## Table of densities of states near the Fermi level for crystals of space group P6/mmm

The table lists densities of states near the Fermi level for 10 crystals of space group P6/mmm, calculated with WC in FLEUR. Before the calculations, each structure was relaxed using PBE. Unlike the other columns, mean atomic mass follows directly from the formula.

```
crystal   mean atomic mass (u)  DOS within 0.2 eV of the Fermi level (states/eV per atom)
LaOs3Sn2                157.84                                                      1.176
LaRu3Sn2                113.26                                                      1.153
YCd2                    104.58                                                      0.723
YCo3B2                   47.89                                                      0.576
ScCo3B2                  40.56                                                      0.552
ZrCo3B2                  48.27                                                      0.519
AgBi2                   175.28                                                      0.455
AgSn2                   115.10                                                      0.454
SrAu5                   178.75                                                      0.348
ScH2Cl                   20.61                                                      0.089
```

LaOs3Sn2 has the highest density of states near the Fermi level in the table, 1.176 states/eV per atom, and ScH2Cl the lowest, 0.089 states/eV per atom. Density of states near the Fermi level and mean atomic mass look unrelated across these entries. The 3 crystals that contain tin have a mean density of states near the Fermi level of 0.928 states/eV per atom, the others one of 0.466 states/eV per atom.